**Calculated band gap, volume per atom and lattice parameter c, crystals of space group Pca2_1**

This entry records the band gap, volume per atom and lattice parameter c of 7 crystals of space group Pca2_1. The values came from PBE calculations run in VASP 6.6.1. Measured band gaps are usually larger than those from PBE.

```
crystal  band gap (eV)  volume per atom (Å³)  c (Å)
LiSiNO             5.3                10.043   4.79
HfO2               4.3                11.253   5.08
ZrO2               3.8                11.612   5.13
GaAlN2             2.8                11.187   5.14
TiNbO4             0.0                11.773   5.63
GaInP2             1.0                23.458   6.62
Al2SbAs            1.2                26.664   6.93
```

- Crystals with a larger volume per atom mostly had a larger lattice parameter c as well.
- Against this tendency, the lattice parameter c of HfO2 (5.08 Å) was smaller than that of GaAlN2 (5.14 Å), even though HfO2 had the larger volume per atom (11.253 Å³ against 11.187 Å³).
- For the 4 crystals that contain oxygen, the mean lattice parameter c came to 5.16 Å. For the remaining crystals it came to 6.23 Å.
- The largest lattice parameter c in the table was found for Al2SbAs, at 6.93 Å. The smallest lattice parameter c was that of LiSiNO, at 4.79 Å.